Below are density, Debye temperature and elastic constant C33 for 13 crystals that contain vanadium, as obtained from calculations with PET-OMAD-S in UPET 0.3.1.

```
crystal  structure  density (g/cm³)  elastic Debye temperature (K)  C33 (GPa)
Rb3VO8       I-42m            3.833                            262         45
VWC          I-4m2           11.742                            414        216
NbVSi         P3m1            6.114                            314        241
YVO4      I4_1/amd            4.295                            481        306
V4W3        I4/mmm           12.683                            286        328
Zr2VCN2       P3m1            6.967                            688        409
HfTiVN3      P-3m1            9.110                            617        411
V2C          P-3m1            5.970                            581        422
ZrVCN          R3m            6.744                            728        434
VWSi4       P4/mmm            7.417                            634        455
VSi3C4        P3m1            3.595                            881        456
VW3N4        P-6m2           14.089                            513        625
VN       NiAs type            6.420                            972        782
```

The data show a tendency for Debye temperature to increase with elastic constant C33: entries with a higher elastic constant C33 mostly have a higher Debye temperature. VW3N4 and Zr2VCN2 do not follow this tendency. VW3N4 has the higher elastic constant C33 (625 GPa against 409 GPa), but its Debye temperature is lower (513 K against 688 K). The highest Debye temperature in the table belongs to VN (972 K), the lowest to Rb3VO8 (262 K). Separating the 5 crystals that contain nitrogen from the others gives mean Debye temperatures of 704 K and 482 K, respectively.